We calculate mean nearest-neighbour distances for 14 crystals that contain tungsten with PET-MAD-S 1.6, using UPET 0.3.1, and list them below. The formula alone fixes the mean atomic mass, so no calculation enters that column.

```
crystal           mean nearest-neighbour distance (Å)  mean atomic mass (u)
TiTa2W3 (P2/m)                                 2.7674                   160
PdWSi (Fmm2)                                   2.5460                   106
WMoSbP3 (Cm)                                   2.4010                    82
ZrWC2 (Pmm2)                                   2.2299                    75
WO2 (rutile)                                   1.9635                    72
Al5CuW2 (P4/mmm)                               2.6640                    71
WMo3N4 (Pmm2)                                  2.1648                    66
VWC2 (R-3m)                                    2.1201                    65
YWN3 (C2/c)                                    1.9242                    63
V2WC3 (P-62c)                                  2.1327                    54
W3MoO12 (P4mm)                                 1.8074                    52
VWO4 (I-4m2)                                   1.9370                    50
WSiO4 (Cmmm)                                   1.8081                    46
VWO5 (I4mm)                                    1.8173                    45
```

The mean nearest-neighbour distance is largest for TiTa2W3, at 2.7674 Å, and smallest for W3MoO12, at 1.8074 Å. A larger mean nearest-neighbour distance mostly goes with a higher mean atomic mass. Compare Al5CuW2 with WMoSbP3: the mean nearest-neighbour distance of Al5CuW2 is larger at 2.6640 Å (against 2.4010 Å), but its mean atomic mass of 71 u is lower than the 82 u of WMoSbP3.